For 7 films that contain silicon, we calculated the band gap and surface energy relative to the bulk and H2 with PBEsol in GPAW 26.7.0, and the results are gathered in the table below.

```
crystal,crystal structure,film,band gap (eV),surface energy against bulk and H2 (J/m²)
SiSn3(11-20),P3m1,"6.6 Å, H-capped",1.64,0.334
Si3Sn(010),Fmm2,"9.6 Å, H-capped",0.69,0.310
SiGe2(100),Imma,"5.9 Å, H-capped",1.41,0.294
Si2Ge3Sn(010),Imm2,"18.2 Å, H-capped",0.43,0.273
SiGe(100),Pmma,"5.9 Å, H-capped",1.46,0.260
Si5Ge(100),Imm2,"3.9 Å, H-capped",1.99,0.198
Si2GeSn(11-20),R3m,"8.1 Å, H-capped",1.03,0.158
```

In this table, the surface energy relative to the bulk and H2 and the band gap show no clear relation to each other.